The following table collects calculated lattice parameter a, formation energy and longitudinal speed of sound for 11 crystals with the zinc-blende structure. We obtain them with SevenNet-0 in SevenNet. Unlike the other columns, the mean atomic mass comes from the formula alone, not from the calculations.

```
crystal  a (Å)  formation energy (eV/atom)  longitudinal speed of sound (km/s)  mean atomic mass (u)
InN       5.06                        0.05                                 5.2                  64.4
SiC       4.38                       -0.28                                10.7                  20.0
GeC       4.60                        0.40                                 7.1                  42.3
SnC       5.09                        0.74                                 6.2                  65.4
GaP       5.51                       -0.42                                 5.2                  50.3
GaN       4.55                       -0.51                                 7.1                  41.9
MgTe      6.51                       -0.90                                 3.7                  76.0
HgS       6.01                       -0.13                                 2.8                 116.3
InSb      6.63                       -0.12                                 3.2                 118.3
AlP       5.50                       -0.65                                 7.4                  29.0
MgO       4.62                       -2.63                                 7.9                  20.2
```

Crystals with a higher mean atomic mass mostly have a lower longitudinal speed of sound. Compare SnC with GaP: the mean atomic mass is 65.4 u for SnC and 50.3 u for GaP, while the longitudinal speed of sound is 6.2 km/s and 5.2 km/s. So the crystal with the higher mean atomic mass here has the higher longitudinal speed of sound.

The longitudinal speed of sound drops steadily as we replace one element by the next one down its group: SiC 10.7 km/s, GeC 7.1 km/s, SnC 6.2 km/s. If we average over the 3 crystals that contain carbon, we obtain a longitudinal speed of sound of 8.0 km/s. The remaining crystals give 5.3 km/s.